The band gaps of crystals of space group Cmcm that contain oxygen

The following table holds results for 12 crystals of space group Cmcm that contain oxygen, namely their band gaps. These were computed with LDA in CP2K. The crystal structures used here were relaxed beforehand with PBEsol. The mean atomic mass is taken from the formula of each crystal and does not come from the calculations.

```
crystal   band gap (eV)  mean atomic mass (u)
NaH2ClO            4.84                 15.29
Al2SiO5            5.57                 20.26
NiHO2              0.00                 22.92
CoHO2              0.00                 22.98
MgTi2O5            2.76                 25.00
MnSO4              1.32                 25.17
NiSO4              0.40                 25.79
Ca3Mn2O7           0.29                 28.51
Al2SnO5            3.15                 31.58
CdSO4              2.78                 34.74
Sc2SnO5            3.34                 36.08
LaAlO3             4.40                 42.78
```

If only the 3 crystals that contain aluminium are considered, the mean band gap is 4.37 eV. The remaining crystals give a mean of 1.75 eV. Knowing the mean atomic mass of a crystal in this set says little about its band gap.

Calculations with LDA generally give band gaps that are smaller than the measured ones.